**Calculation results for crystals of space group Pm that contain oxygen, band gap, effective hole mass and volume per atom**

Below are 8 crystals of space group Pm that contain oxygen. For each, the band gap, effective hole mass and volume per atom were calculated. The calculations used PBE in VASP.

| crystal | band gap (eV) | hole mass (mₑ) | volume per atom (Å³) |
|---|---|---|---|
| La3LuO6 | 3.78 | 2.140 | 16.02 |
| TaV2PO10 | 1.16 | 4.416 | 13.54 |
| BaZnSeO | 0.95 | 0.626 | 23.48 |
| Al3InO6 | 1.60 | 2.993 | 11.12 |
| CaZnCd2O4 | 0.71 | 0.507 | 16.00 |
| MgZnGe2O4 | 2.17 | 1.587 | 16.42 |
| Li4Ta3NbGe4O20 | 3.57 | 2.634 | 12.60 |
| Li4TaNb3Ge4O20 | 3.50 | 2.563 | 12.63 |

In volume per atom, BaZnSeO leads the table with 23.48 Å³. Al3InO6 comes last with 11.12 Å³. In most pairs of crystals, the one with the larger volume per atom has the smaller effective hole mass.

TaV2PO10 and Li4Ta3NbGe4O20 break the tendency. With 13.54 Å³, the volume per atom of TaV2PO10 is larger than the 12.60 Å³ of Li4Ta3NbGe4O20. Its effective hole mass, 4.416 mₑ, is larger than the 2.634 mₑ of Li4Ta3NbGe4O20. The mean volume per atom is 18.63 Å³ for the 3 crystals that contain zinc. It is 13.18 Å³ for the remaining ones. Expect slightly low densities from PBE. It usually gives volumes slightly larger than measured.